The table lists the mean nearest-neighbour distance, maximum zone-centre phonon frequency without LO shift and elastic constant C12 of 11 crystals of space group P3m1, calculated with PET-OMAD-S in UPET.

```
crystal       mean nearest-neighbour distance (Å)  max. phonon at Γ, no LO shift (cm⁻¹)  C12 (GPa)
Si2Sn3Pb3                                   2.746                                 284.8       29.7
GeSn2Pb                                     2.727                                 198.0       31.0
Mg2AsI                                      2.609                                 328.6       29.6
Al3Ga5Sb3As5                                2.500                                 347.1       40.2
Cu2TeS                                      2.319                                 343.9       67.2
TiTa4WC6                                    2.193                                 709.0      177.1
Ga2InBiN2                                   2.148                                 675.1       62.9
Ti2NbCN2                                    2.119                                 666.6      146.3
TaV5CN5                                     2.039                                 708.6      177.9
AlGa5PN5                                    1.965                                 750.0      112.1
Al2InN3                                     1.925                                 774.9      109.2
```

- Crystals with a higher elastic constant C12 mostly had a smaller mean nearest-neighbour distance.
- TiTa4WC6 and Al2InN3 did not follow this tendency. TiTa4WC6 had the higher elastic constant C12 of the two (177.1 GPa against 109.2 GPa), but its mean nearest-neighbour distance of 2.193 Å was larger than the 1.925 Å of Al2InN3.
- Of the entries, 3 contain carbon. Their mean elastic constant C12 was 167.1 GPa, compared with 60.2 GPa for the others.
- The calculated elastic constant C12 was highest for TaV5CN5 (177.9 GPa) and lowest for Mg2AsI (29.6 GPa).